For 9 crystals that contain titanium, the density of states near the Fermi level and maximum atomic spin moment were calculated with LDA using VASP, and the results are gathered in the following table. Unlike the other columns, the mean atomic mass is not calculated but simply follows from the formula of each crystal.

| crystal | structure | DOS within 0.2 eV of the Fermi level (states/eV per atom) | mean atomic mass (u) | max. spin moment of an atom (μB) |
|---|---|---|---|---|
| TiVO4 | Cmmm | 0.5 | 27 | 0.81 |
| LaScTiAlO6 | R3 | 0.5 | 35 | 0.71 |
| TiBr2 | CdI2 type | 0.8 | 69 | 0.00 |
| TiNbO4 | P-4m2 | 0.8 | 34 | 0.41 |
| TiAlCo2 | P4/mmm | 0.8 | 48 | 0.15 |
| TiCu | Pmma | 1.1 | 56 | 0.00 |
| TiTaCu2 | P4/mmm | 1.1 | 89 | 0.00 |
| TiCo3 | Cu3Au type | 1.4 | 56 | 0.00 |
| TiCu | CsCl type | 1.4 | 56 | 0.44 |

Taken as a group, the 3 crystals that contain oxygen show a mean maximum atomic spin moment of 0.64 μB, compared with 0.10 μB for the others. As a rough tendency, rather than a strict rule, the maximum atomic spin moment is smaller for those crystals whose mean atomic mass is higher. An exception can be seen in TiCu (CsCl type) compared with TiAlCo2, since TiCu (CsCl type) has a higher mean atomic mass (56 u as opposed to 48 u) but a larger maximum atomic spin moment (0.44 μB as opposed to 0.15 μB).